Using GPAW and r2SCAN, the surface energy and band gap were calculated for 18 films that contain magnesium, as listed in the table below.

```
crystal            crystal structure    film  surface energy (J/m²)  band gap (eV)
Cs2MgCdBr6(10-10)              P-3m1  13.1 Å                    0.1            4.1
MgHg2Te2S(11-20)                P3m1   8.9 Å                    0.2            1.5
MgPbS2(010)                     Pmmn   8.5 Å                    0.3            1.6
MgPbTeSe(11-20)                  R3m   8.5 Å                    0.3            1.9
MgHgSe2(11-20)                   R3m   4.3 Å                    0.3            2.3
MgZnTe2(11-20)                  P3m1   6.6 Å                    0.3            2.7
MgTe(110)                  rock salt  16.7 Å                    0.5            1.0
MgGaIn2(110)                   I-4m2   6.6 Å                    0.6            0.0
Mg3Se2S(11-20)                  P3m1   8.3 Å                    0.6            3.5
MgSiAs2(110)                   I-42d   4.2 Å                    0.6            1.4
MgCdSe2(11-20)                  R-3m   5.9 Å                    0.8            0.0
Mg2Si(110)              antifluorite   9.0 Å                    0.9            0.8
MgAg3(111)                Cu3Au type   9.4 Å                    0.9            0.0
Mg2Cu2SnSb(100)               Pmn2_1   8.7 Å                    0.9            0.0
Mg2Cu3Si(10-10)             P6_3/mmc  12.9 Å                    1.3            0.0
MgZr(11-20)                     R-3m  10.6 Å                    1.4            0.0
MgZn2CdO4(010)                  Amm2  12.0 Å                    2.6            0.0
MgZnO2(010)                     Cmmm  11.7 Å                    3.5            0.0
```

Of all the crystals listed, MgZnO2(010) comes out with the highest surface energy (3.5 J/m²), while Cs2MgCdBr6(10-10) has the lowest (0.1 J/m²). The surface energy mostly falls as the band gap rises. Mg3Se2S(11-20) and MgHg2Te2S(11-20) go against this: Mg3Se2S(11-20) has a band gap of 3.5 eV and MgHg2Te2S(11-20) one of 1.5 eV, but the surface energy is 0.6 J/m² for Mg3Se2S(11-20) and 0.2 J/m² for MgHg2Te2S(11-20), so that of Mg3Se2S(11-20) is higher. On average, the surface energy comes to 2.1 J/m² for the 3 crystals that contain zinc and to 0.6 J/m² for the remaining ones.